### Crystals of four elements: calculated effective hole mass and minimum direct gap

This table collects the calculated effective hole mass and minimum direct gap of 15 crystals of four elements. SIESTA serves for all calculations, which use BLYP. A preceding relaxation with PBE provides the crystal structures used here.

| crystal | structure | hole mass (mₑ) | minimum direct gap (eV) |
|---|---|---|---|
| NaZr2HO5 | Cm | 1.681 | 3.31 |
| Mg2TiGeO6 | R3 | 1.661 | 3.18 |
| NaScHf2O6 | I-42m | 1.251 | 3.08 |
| NaScZr2O6 | I-42m | 1.298 | 3.06 |
| NaHf2HO5 | Cm | 1.633 | 3.03 |
| BaAl2SnO6 | R3 | 1.399 | 1.86 |
| MgZn4Se4S | R3m | 0.327 | 1.49 |
| Al4GaAs4P | R3m | 0.218 | 1.34 |
| CdPbSeS | R3m | 0.322 | 1.32 |
| ScIn2BN4 | Pm | 0.818 | 1.10 |
| Y2Ni2BiSb | R3m | 0.215 | 1.05 |
| Ga2InAsP2 | Imm2 | 0.101 | 0.47 |
| ScGaIn3N5 | R3m | 0.495 | 0.46 |
| Zn2Cd3HgTe6 | P3m1 | 0.135 | 0.34 |
| YGaIn3N5 | R3m | 0.419 | 0.32 |

NaZr2HO5 has the largest effective hole mass in the table (1.681 mₑ), and Ga2InAsP2 has the smallest effective hole mass (0.101 mₑ). The minimum direct gap and the effective hole mass follow a common trend: where the minimum direct gap is larger, the effective hole mass is usually larger too. One exception is Al4GaAs4P: its minimum direct gap is larger than that of ScGaIn3N5 (1.34 eV against 0.46 eV), yet its effective hole mass is smaller (0.218 mₑ against 0.495 mₑ). We split the table into the 6 crystals that contain oxygen and the others. Their mean effective hole mass is 1.487 mₑ and 0.339 mₑ, respectively.